## Results for crystals that contain lanthanum: effective electron mass, minimum direct gap, effective hole mass and mean nearest-neighbour distance

This table gives calculated values, not measured ones: the effective electron mass, minimum direct gap, effective hole mass and mean nearest-neighbour distance of 10 crystals that contain lanthanum, obtained with LDA in Quantum ESPRESSO.

| crystal | structure | electron mass (mₑ) | minimum direct gap (eV) | hole mass (mₑ) | mean nearest-neighbour distance (Å) |
|---|---|---|---|---|---|
| RbLaS2 | R-3m | 0.592 | 2.6 | 0.714 | 2.972 |
| KLaS2 | R-3m | 0.599 | 2.6 | 0.715 | 2.934 |
| La2AsN | P3m1 | 0.318 | 1.1 | 0.786 | 2.512 |
| LaYAl2O6 | R32 | 1.208 | 4.6 | 0.984 | 1.968 |
| RbLaO2 | R-3m | 0.649 | 3.2 | 1.137 | 2.551 |
| La2ScAlO6 | C2/m | 0.852 | 4.1 | 1.403 | 2.004 |
| KLaO2 | R-3m | 0.766 | 3.6 | 1.520 | 2.516 |
| LaYSc2O6 | Cm | 1.359 | 3.4 | 1.791 | 2.081 |
| LaScO3 | P3m1 | 1.009 | 3.8 | 2.054 | 2.162 |
| LiLaSb2O7 | I-4m2 | 0.243 | 0.4 | 4.502 | 2.022 |

The minimum direct gap ranges from 0.4 eV for LiLaSb2O7 to 4.6 eV for LaYAl2O6. A larger minimum direct gap tends to go with a larger effective electron mass in this table. La2ScAlO6 departs from this tendency: its minimum direct gap is larger than that of LaYSc2O6 (4.1 eV against 3.4 eV), yet its effective electron mass is smaller (0.852 mₑ against 1.359 mₑ).